The following values of surface energy and work function were obtained from PBEsol calculations in GPAW 26.7.0 for 14 films that contain aluminium.

| crystal | crystal structure | film | surface energy (J/m²) | work function (eV) |
|---|---|---|---|---|
| AlGa(10-10) | R-3m | 5.0 Å | 0.7 | 4.2 |
| AlAg(11-20) | R-3m | 5.8 Å | 1.0 | 4.0 |
| Al4Co(001) | I4/m | 3.8 Å | 1.1 | 4.0 |
| Al5Ni2(100) | C2/m | 13.3 Å | 1.2 | 4.0 |
| YVAl6(100) | I4mm | 4.0 Å | 1.6 | 3.9 |
| Al3Rh(110) | P4/mmm | 4.0 Å | 1.6 | 4.5 |
| TiAl(11-20) | WC type | 8.5 Å | 1.7 | 3.4 |
| Ta2AlGa(110) | Pmmm | 9.3 Å | 1.9 | 4.8 |
| TiAlNiRu(110) | P4mm | 8.6 Å | 2.1 | 4.6 |
| AlNi(100) | C2/m | 21.4 Å | 2.1 | 4.6 |
| MnAl(110) | P4/mmm | 3.9 Å | 2.2 | 4.6 |
| Al2NiRu(110) | P4/mmm | 12.6 Å | 2.2 | 4.9 |
| Al2RhRu(110) | P4/mmm | 10.5 Å | 2.4 | 4.8 |
| AlMo3(010) | Immm | 6.6 Å | 2.7 | 4.9 |

On the whole, a higher surface energy goes together with a larger work function in this table. One exception concerns TiAl(11-20) and AlGa(10-10). The surface energy is higher for TiAl(11-20) (1.7 J/m²) than for AlGa(10-10) (0.7 J/m²), while the work function of TiAl(11-20), at 3.4 eV, is smaller than that of AlGa(10-10), at 4.2 eV. For the 3 crystals that contain ruthenium, the surface energy averages 2.2 J/m². The other crystals average 1.6 J/m². Among these crystals, the surface energy of AlMo3(010) is the highest, at 2.7 J/m². That of AlGa(10-10) is the lowest, at 0.7 J/m².